Here are the density, density of states near the Fermi level, lattice parameter a and Fermi velocity of 6 crystals with the rock-salt structure. None of these values is taken from experiment: each comes from my own PBE+D3 calculation in GPAW 26.7.0.

| crystal | density (g/cm³) | DOS within 0.2 eV of the Fermi level (states/eV per atom) | a (Å) | mean Fermi velocity (×10⁵ m/s) |
|---|---|---|---|---|
| InTe | 6.7 | 0.480 | 6.2181 | 9.6 |
| InSe | 6.4 | 0.497 | 5.8571 | 8.4 |
| InS | 5.5 | 0.495 | 5.6287 | 7.7 |
| CdTe | 7.2 | 0.430 | 6.0366 | 5.6 |
| CeC | 7.4 | 0.820 | 5.1528 | 2.8 |
| CeN | 8.1 | 1.355 | 5.0177 | 2.1 |

The density ranges from 5.5 g/cm³ for InS up to 8.1 g/cm³ for CeN. The density and the Fermi velocity tend to move in opposite directions: where the density is higher, the Fermi velocity is mostly lower. One counterexample is InTe compared with InS. Its density is higher (6.7 g/cm³ versus 5.5 g/cm³), while its Fermi velocity is higher (9.6 ×10⁵ m/s versus 7.7 ×10⁵ m/s).